Table of mean nearest-neighbour distance and minimum direct gap for crystals of two elements

Please find below the mean nearest-neighbour distance and minimum direct gap of 11 crystals of two elements, which I calculated with rev-vdW-DF2 in VASP 6.6.1. The column for mean atomic mass requires no calculation, since it follows from the formula.

| crystal | structure | mean atomic mass (u) | mean nearest-neighbour distance (Å) | minimum direct gap (eV) |
|---|---|---|---|---|
| BeCl2 | Ibam | 26.64 | 2.03 | 6.6 |
| BeSe | NiAs type | 43.99 | 2.46 | 2.5 |
| B2Se3 | R-3c | 51.71 | 1.97 | 0.9 |
| WO3 | ReO3 type | 57.96 | 1.91 | 1.5 |
| Sb2O3 | Pccn | 58.30 | 2.03 | 1.9 |
| SnC | wurtzite | 65.36 | 2.19 | 0.8 |
| CrSe2 | P6_3/mmc | 69.98 | 2.42 | 0.7 |
| GaSe | P-6m2 | 74.35 | 2.47 | 0.7 |
| ZrSe2 | CdI2 type | 83.06 | 2.70 | 1.0 |
| InBr | CsCl type | 97.36 | 3.42 | 1.0 |
| SiI4 | P-43m | 107.14 | 2.46 | 1.5 |

Crystals with a larger mean nearest-neighbour distance tend, on the whole, to have a higher mean atomic mass as well. This does not hold for BeSe and Sb2O3. The mean nearest-neighbour distance of BeSe is larger, at 2.46 Å against 2.03 Å, but its mean atomic mass is lower, at 43.99 u against 58.30 u.